**Net spin moments per atom of crystals of three elements**

For 13 crystals of three elements, net spin moments per atom were calculated with LAK using VASP and are tabulated below. Before these calculations, each structure was relaxed with PBE. The mean atomic mass column comes from the formula alone.

```
crystal            mean atomic mass (u)  net moment per atom (μB)
Pr2CuO4 (I4/mmm)                  58.48                     0.503
AlCo2Ni (P-6m2)                   50.89                     1.050
MnCo2Ge (Heusler)                 61.36                     1.282
FeNi3Si2 (P-3m1)                  48.02                     0.417
Mn2TeSe (P-4m2)                   79.11                     2.500
LaFeS3 (R3m)                      58.19                     0.000
MnFePt6 (P4/mmm)                 160.16                     1.284
CrWN2 (Imm2)                      65.96                     0.496
CoNiCu (I4mm)                     60.39                     0.857
FeNi9Pt2 (Cmmm)                   81.19                     0.947
LaMnSi2 (Cmcm)                    62.50                     0.829
Fe2Ni9Pt (P-3m1)                  69.58                     1.131
CoCO3 (R-3c)                      23.79                     0.000
```

Although MnCo2Ge and MnFePt6 have almost equal net spin moment per atom (1.282 μB, 1.284 μB), the mean atomic mass is 61.36 u for MnCo2Ge and 160.16 u for MnFePt6. Net spin moment per atom and mean atomic mass tend to rise together. AlCo2Ni is an exception: its net spin moment per atom is larger than that of CrWN2 (1.050 μB against 0.496 μB), yet its mean atomic mass is lower (50.89 u against 65.96 u). Another exception: MnCo2Ge exceeds FeNi9Pt2 in net spin moment per atom (1.282 μB against 0.947 μB), while its mean atomic mass of 61.36 u is lower than the 81.19 u of FeNi9Pt2.